## Computed formation energy, minimum direct gap and volume per atom for a set of crystals of space group I-4

Using SIESTA 5.4.2 at the PBE+D3 level, the formation energy, minimum direct gap and volume per atom were computed for 6 crystals of space group I-4, and the table below reports them.

| crystal | formation energy (eV/atom) | minimum direct gap (eV) | volume per atom (Å³) |
|---|---|---|---|
| AlGa4Sb5 | −0.1749 | 0.2 | 29.8 |
| Cu2HgSiSe4 | −0.2400 | 0.2 | 23.1 |
| AlGa4As5 | −0.3983 | 0.7 | 23.6 |
| Ga5AsP4 | −0.4249 | 1.4 | 21.4 |
| AlGa4P5 | −0.4829 | 2.1 | 20.8 |
| AlGa4N5 | −0.8805 | 2.2 | 11.5 |

In general, a higher formation energy goes along with a larger volume per atom in these crystals, with some exceptions. The tendency does not hold for Cu2HgSiSe4 and AlGa4As5. Here the crystal with the higher formation energy is Cu2HgSiSe4 (−0.2400 eV/atom against −0.3983 eV/atom), but the volume per atom of Cu2HgSiSe4 (23.1 Å³) is smaller than that of AlGa4As5 (23.6 Å³). Looking at the volume per atom column, AlGa4Sb5 stands at the top with 29.8 Å³, whereas AlGa4N5, at 11.5 Å³, has the smallest volume per atom of the table.